# Table of density and volume per atom for crystals of space group Amm2

The following table holds calculated density and volume per atom for 12 crystals of space group Amm2. We run all calculations with PET-OMat-S in UPET 0.3.1.

```
crystal       density (g/cm³)  volume per atom (Å³)
SiC7                      3.3                  6.95
TaVN2                    10.9                  9.85
YCoC2                     5.9                 12.03
Co3Cu3Sb2                 9.3                 13.57
Ir5Ru3                   18.4                 14.24
TiNbAl3IrRu4              9.4                 14.42
Pd2Pt4Si3                13.5                 14.67
TaW3Mo2                  15.7                 16.34
Al13Co2Pb                 4.3                 16.46
YZr2Al3Ni3                5.8                 16.68
La2Ag3Pt3                11.4                 21.66
Mg14ZnSn                  2.4                 22.34
```

We find no clear link between volume per atom and density in these data. We get the density by dividing the mean atomic mass by the volume per atom. If the mass is in u and the volume in Å³, a factor of 1.6605 converts the result to g/cm³.

TaW3Mo2 and Al13Co2Pb have nearly the same volume per atom (16.34 Å³ and 16.46 Å³), but clearly different densities (15.7 g/cm³ and 4.3 g/cm³). The table places Mg14ZnSn at one end of the volume per atom range, with 22.34 Å³, and SiC7 at the other, with 6.95 Å³.